Results for crystals of space group R-3m that contain phosphorus: elastic constant C12 and density

For this table we calculated the elastic constant C12 and density of 13 crystals of space group R-3m that contain phosphorus, using MACE-MPA-0 as implemented in MACE.

```
crystal    C12 (GPa)  density (g/cm³)
Li4MgP2        18.44             1.40
Li4ZnP2        20.48             2.03
LiPO2          43.83             2.99
Mg2PBr         36.01             3.01
Ca2MgP2O8      71.50             3.31
Li4HgP2        20.67             3.58
CaZrP2         34.30             3.76
Sc5PN4         75.41             4.08
In4AsP3        52.16             6.01
LaCdPO         70.90             6.07
In2SbP         41.40             6.36
AuPO2          63.14             8.04
Hf5P4C         77.10            10.33
```

As a rule of thumb for this set, the higher the density, the higher the elastic constant C12, with some exceptions. The trend does not hold for In2SbP and Ca2MgP2O8. In2SbP has a higher density than Ca2MgP2O8 (6.36 g/cm³ and 3.31 g/cm³). Its elastic constant C12 of 41.40 GPa is still lower than the 71.50 GPa of Ca2MgP2O8. The 4 crystals that contain lithium have a mean elastic constant C12 of 25.86 GPa. The others average 57.99 GPa.